Calculated formation energy and volume per atom: crystals that contain sulfur

This table covers 7 crystals that contain sulfur. For each crystal it gives formation energy and volume per atom, as calculated with SevenNet-l3i5+D3(BJ) in SevenNet.

| crystal | structure | formation energy (eV/atom) | volume per atom (Å³) |
|---|---|---|---|
| Sb4Te4SeS | Pm | -0.1774 | 29.60 |
| La2ScAlS6 | P4/mmm | -1.7581 | 21.23 |
| GeSnSe2S2 | P1 | -0.3253 | 26.31 |
| SnSeS | C2/m | -0.4543 | 24.42 |
| BiSbTe2S | C2/m | -0.2223 | 30.74 |
| ScAgS2 | R3m | -1.3336 | 20.30 |
| KPH2SO3 | Cm | -1.5844 | 14.19 |

The formation energy is highest for Sb4Te4SeS (-0.1774 eV/atom). It is lowest for La2ScAlS6 (-1.7581 eV/atom). Crystals with a larger volume per atom mostly have a higher formation energy as well. The rule has exceptions. One exception is La2ScAlS6. Its volume per atom of 21.23 Å³ exceeds the 20.30 Å³ of ScAgS2. Its formation energy, -1.7581 eV/atom, is nevertheless lower than the -1.3336 eV/atom of ScAgS2.